## Results for crystals that contain nitrogen: minimum optical phonon frequency and density

The following table covers 11 crystals that contain nitrogen. It shows their calculated minimum optical phonon frequency and density, obtained with PBEsol in VASP.

```json
[
  {"crystal": "AlB2N3", "structure": "P-4m2", "min. optical phonon at Γ (cm⁻¹)": 189, "density (g/cm³)": 3.46},
  {"crystal": "Al5GaN6", "structure": "P3m1", "min. optical phonon at Γ (cm⁻¹)": 101, "density (g/cm³)": 3.76},
  {"crystal": "LaSc3N4", "structure": "P-43m", "min. optical phonon at Γ (cm⁻¹)": 152, "density (g/cm³)": 4.33},
  {"crystal": "AlGa3P2N2", "structure": "P3m1", "min. optical phonon at Γ (cm⁻¹)": 64, "density (g/cm³)": 4.38},
  {"crystal": "BaSrNCl", "structure": "R3m", "min. optical phonon at Γ (cm⁻¹)": 82, "density (g/cm³)": 4.60},
  {"crystal": "YAlGa2N4", "structure": "Pm", "min. optical phonon at Γ (cm⁻¹)": 118, "density (g/cm³)": 5.14},
  {"crystal": "Al3GaIn2N6", "structure": "P3m1", "min. optical phonon at Γ (cm⁻¹)": 57, "density (g/cm³)": 5.26},
  {"crystal": "Al2GaN3", "structure": "P4/nmm", "min. optical phonon at Γ (cm⁻¹)": 149, "density (g/cm³)": 5.29},
  {"crystal": "SrZrN2", "structure": "R-3m", "min. optical phonon at Γ (cm⁻¹)": 102, "density (g/cm³)": 6.01},
  {"crystal": "ZrHf2C2N", "structure": "I4mm", "min. optical phonon at Γ (cm⁻¹)": 136, "density (g/cm³)": 11.12},
  {"crystal": "TaMoN2", "structure": "P-3m1", "min. optical phonon at Γ (cm⁻¹)": 171, "density (g/cm³)": 12.40}
]
```

Of all the crystals here, TaMoN2 has the highest density, with 12.40 g/cm³. The lowest density is found for AlB2N3, with 3.46 g/cm³. The minimum optical phonon frequency and the density show no clear relation in this table. For the density, a mean of 4.55 g/cm³ holds for the 6 crystals that contain aluminium, and a mean of 7.69 g/cm³ for the others.